Data for crystals that contain boron: density of states near the Fermi level, Fermi velocity, mean nearest-neighbour distance and density

The table lists the density of states near the Fermi level, Fermi velocity, mean nearest-neighbour distance and density of 6 crystals that contain boron, calculated with optB86b-vdW in VASP.

| crystal | structure | DOS within 0.2 eV of the Fermi level (states/eV per atom) | mean Fermi velocity (×10⁵ m/s) | mean nearest-neighbour distance (Å) | density (g/cm³) |
|---|---|---|---|---|---|
| MoB2 | P6/mmm | 0.50 | 6.32 | 1.9661 | 7.4 |
| BSbN2 | P-6m2 | 0.48 | 4.48 | 1.9808 | 5.5 |
| VB2 | P6/mmm | 0.41 | 4.84 | 1.9171 | 5.1 |
| NbB2 | P6/mmm | 0.35 | 8.01 | 2.0089 | 6.9 |
| TaB2 | P6/mmm | 0.33 | 8.72 | 2.0043 | 12.2 |
| ScB2 | P6/mmm | 0.31 | 5.95 | 2.0488 | 3.7 |

The table shows a broad inverse relation between mean nearest-neighbour distance and density of states near the Fermi level: a larger mean nearest-neighbour distance usually accompanies a lower density of states near the Fermi level. An exception is MoB2: its mean nearest-neighbour distance is larger than that of VB2 (1.9661 Å against 1.9171 Å), yet its density of states near the Fermi level is higher (0.50 states/eV per atom against 0.41 states/eV per atom). Extremes of density of states near the Fermi level: maximum 0.50 states/eV per atom (MoB2), minimum 0.31 states/eV per atom (ScB2).